The following table holds calculated effective hole mass, lattice parameter a and effective electron mass for 10 crystals of space group P3m1 that contain carbon. We run all calculations with LDA in VASP 6.6.1.

| crystal | hole mass (mₑ) | a (Å) | electron mass (mₑ) |
|---|---|---|---|
| Si7GeC8 | 0.64 | 3.085 | 0.41 |
| TiSi7C8 | 0.84 | 3.085 | 1.16 |
| Si5GeC6 | 0.61 | 3.089 | 0.47 |
| Si7SnC8 | 0.63 | 3.125 | 0.41 |
| TiSi2C3 | 0.82 | 3.131 | 1.07 |
| ZrSi5C6 | 0.26 | 3.135 | 0.30 |
| Si5SnC6 | 0.62 | 3.143 | 0.45 |
| TiSiC2 | 0.30 | 3.226 | 0.24 |
| TiGe3C4 | 0.53 | 3.232 | 0.47 |
| Al2CS | 0.55 | 3.411 | 0.37 |

The table shows a tendency for effective hole mass to fall where lattice parameter a rises. Compare Al2CS with ZrSi5C6: Al2CS has the larger lattice parameter a, 3.411 Å against 3.135 Å, while its effective hole mass of 0.55 mₑ is larger than the 0.26 mₑ of ZrSi5C6. The tendency also fails for TiSi2C3 and Si5GeC6. TiSi2C3 reaches a larger lattice parameter a than Si5GeC6, 3.131 Å against 3.089 Å, and still ends up with a larger effective hole mass: 0.82 mₑ compared with 0.61 mₑ. The lattice parameter a of TiSi2C3 (3.131 Å) is close to that of ZrSi5C6 (3.135 Å), while their effective hole masses differ clearly: 0.82 mₑ against 0.26 mₑ.